# Debye temperature, shear modulus, bulk modulus and density: values for crystals that contain cobalt

This table collects calculated Debye temperature, shear modulus, bulk modulus and density for 19 crystals that contain cobalt. All values come from SevenNet-l3i5 calculations carried out in SevenNet. Such calculations leave open whether each of these crystals can be made, and some of them exist only on paper.

```
crystal                elastic Debye temperature (K)  shear modulus (GPa)  bulk modulus (GPa)  density (g/cm³)
InCoAu2Bi (P3m1)                                 103                  8.5                36.8            11.27
AlCoRu (half-Heusler)                            255                 23.5               174.6             6.70
Hf2MnCo (I4mm)                                   191                 25.0               168.6            12.46
HfCo3 (Cu3Au type)                               261                 37.7               177.2            11.38
NbCo2Ru (P4/mmm)                                 285                 38.9               214.5             9.78
HfCo2SiGe (Cmcm)                                 310                 46.6               178.7             9.46
CoAs (Pnma)                                      345                 49.7               154.7             8.27
Fe3Co2Ni (P-3m1)                                 357                 49.9                85.1             8.66
MgCo4Ge (P-6m2)                                  389                 54.4               147.6             7.65
Al7Co5Pt2 (P2/m)                                 371                 54.7               193.2             8.32
TiV3CoPd3Si4 (Pm)                                399                 56.5               182.4             6.90
Al3FeCo2Ni2 (I4mm)                               433                 56.6               174.1             6.49
Zr3Co3Si2Ge (P-6)                                388                 58.2               165.4             7.10
Co3Cu5 (P2/m)                                    381                 58.7               199.9             8.98
TiV3Co2Pd2Si4 (Pm)                               430                 62.2               183.3             6.72
TaVCo6 (P-6m2)                                   378                 68.4               246.3            10.57
FeCo2Pd (P2/m)                                   401                 72.0               198.2             9.26
CoNi2Ru (Cc)                                     414                 77.8               233.2             9.97
Co2Ir (P-3m1)                                    409                111.8               269.1            13.86
```

The Debye temperature ranges from 103 K for InCoAu2Bi to 433 K for Al3FeCo2Ni2. As a rule, though not without exceptions, the crystals whose Debye temperature is higher also have the higher shear modulus. One exception is TiV3CoPd3Si4: its Debye temperature of 399 K is higher than the 378 K of TaVCo6, but its shear modulus, 56.5 GPa, is lower than that of TaVCo6, 68.4 GPa. Averaged over the 3 crystals that contain hafnium, the Debye temperature is 254 K. The remaining crystals average 359 K.